For 7 films that contain sulfur, the electron affinity and band gap were computed with PBE using VASP 6.6.1, and the results are given in the table. The calculations start from structures previously relaxed with PBEsol.

| crystal | crystal structure | film | electron affinity (eV) | band gap (eV) |
|---|---|---|---|---|
| Mg5Se2S3(010) | Cm | 4.1 Å | 3.22 | 3.361 |
| SrSnS3(010) | Pnma | 3.9 Å | 3.88 | 2.631 |
| ZnS(110) | zinc blende | 5.7 Å | 3.56 | 2.394 |
| Al2CS(11-20) | P3m1 | 3.4 Å | 3.41 | 1.850 |
| CdS(110) | zinc blende | 10.3 Å | 4.28 | 1.644 |
| SnSeS(110) | Imma | 8.0 Å | 5.05 | 0.732 |
| InCuSeS(11-20) | P3m1 | 8.0 Å | 4.49 | 0.584 |

Across the table, the band gap is usually smaller where the electron affinity is larger. The tendency does not hold for SrSnS3(010) and Al2CS(11-20): SrSnS3(010) has the larger electron affinity of the two, 3.88 eV against 3.41 eV, but its band gap, 2.631 eV, is larger than that of Al2CS(11-20), 1.850 eV. At 5.05 eV, SnSeS(110) has the largest electron affinity in the table, and Mg5Se2S3(010), at 3.22 eV, has the smallest.